Calculated volume per atom and density for crystals of space group Immm

What you see in the table are the volume per atom and density of 16 crystals of space group Immm, calculated with PET-OMat-S using UPET. Keep in mind that the mean atomic mass comes from the formula, not from the calculations.

| crystal | mean atomic mass (u) | volume per atom (Å³) | density (g/cm³) |
|---|---|---|---|
| AlFeF5 | 25 | 12.329 | 3.4 |
| TiV3O8 | 27 | 10.401 | 4.4 |
| HfTi3O8 | 38 | 11.195 | 5.6 |
| ScZr2N3 | 45 | 11.914 | 6.3 |
| NbPSe | 68 | 17.741 | 6.3 |
| Zn2SnO3 | 50 | 12.481 | 6.6 |
| Zn2CdO3 | 49 | 11.419 | 7.1 |
| Co2MoB4 | 37 | 8.234 | 7.4 |
| Mn2Fe3 | 55 | 11.185 | 8.2 |
| In5Fe6Pb | 93 | 18.494 | 8.4 |
| Co4Ni | 59 | 10.837 | 9.0 |
| Ti2WN3 | 54 | 9.808 | 9.1 |
| NiCuPd2Sn2 | 95 | 16.763 | 9.5 |
| Co2Pd | 75 | 12.526 | 9.9 |
| CoIr2 | 148 | 13.292 | 18.5 |
| Pt2Os | 193 | 15.101 | 21.3 |

The volume per atom is largest for In5Fe6Pb (18.494 Å³) and smallest for Co2MoB4 (8.234 Å³). As a rough pattern, crystals with a larger volume per atom also tend to have a higher mean atomic mass, though not every pair follows it. One pair that breaks the pattern is AlFeF5 and Ti2WN3. The volume per atom of AlFeF5 is 12.329 Å³ and that of Ti2WN3 is 9.808 Å³, yet the mean atomic mass of AlFeF5, 25 u, is lower than the 54 u of Ti2WN3. The 3 crystals that contain titanium have a mean volume per atom of 10.468 Å³. For the rest, the mean is 13.255 Å³.